Calculations with PBE in Elk give the densities of states near the Fermi level of the 9 crystals that contain selenium listed below. The crystal structures had been relaxed with PBEsol before these calculations. Unlike the other columns, the mean atomic mass comes from the chemical formula, not from the calculations.

| crystal | DOS within 0.2 eV of the Fermi level (states/eV per atom) | mean atomic mass (u) |
|---|---|---|
| ZnSe (rock salt) | 0.27 | 72.18 |
| LiAuSe (P4/mmm) | 0.30 | 94.29 |
| YSe (rock salt) | 0.50 | 83.94 |
| TaPt2Te2Se4 (C2/m) | 0.69 | 126.91 |
| RbIn3Se2 (P6/mmm) | 0.33 | 97.98 |
| GaCuSeO (P3m1) | 0.40 | 57.06 |
| Zn2SeS (R-3m) | 0.21 | 60.45 |
| AgAsSe2 (R-3m) | 0.15 | 85.18 |
| Ni2SeS (R-3m) | 0.63 | 57.10 |

Knowing the mean atomic mass of a crystal here says little about its density of states near the Fermi level. TaPt2Te2Se4 has the highest density of states near the Fermi level in the table, 0.69 states/eV per atom, and AgAsSe2 has the lowest, at 0.15 states/eV per atom.